Crystals that contain tungsten: bulk modulus, elastic constant C44 and transverse speed of sound

This table gives bulk modulus, elastic constant C44 and transverse speed of sound for 10 crystals that contain tungsten, all values calculated with r2SCAN in the unnamed plane-wave code.

| crystal | structure | bulk modulus (GPa) | C44 (GPa) | transverse speed of sound (km/s) |
|---|---|---|---|---|
| K2WCl6 | Fm-3m | 18 | 11.28 | 1.58 |
| Cu4W | I4/m | 196 | 68.16 | 1.75 |
| TaWMo2 | F-43m | 267 | 97.38 | 2.85 |
| NbAl10W | P312 | 129 | 102.95 | 4.45 |
| TaW2 | I4/mmm | 277 | 115.47 | 2.60 |
| TaW7 | Im-3m | 305 | 134.54 | 2.80 |
| Ti3Al2WC2 | P3m1 | 167 | 136.64 | 4.58 |
| TiAl2W3C2 | P3m1 | 201 | 153.08 | 3.34 |
| Ta2WN3 | R32 | 373 | 186.22 | 3.76 |
| W2MoC3 | P-6m2 | 390 | 297.46 | 4.57 |

Elastic constant C44 and transverse speed of sound tend to rise together, a higher elastic constant C44 mostly going with a higher transverse speed of sound. Although the elastic constant C44 of TaW2 is higher than that of TaWMo2 (115.47 GPa against 97.38 GPa), its transverse speed of sound is lower (2.60 km/s against 2.85 km/s). The comparison of TaW7 with NbAl10W also runs counter to the tendency. The elastic constant C44 of TaW7 is higher (134.54 GPa against 102.95 GPa), while its transverse speed of sound (2.80 km/s) is lower than that of NbAl10W (4.45 km/s).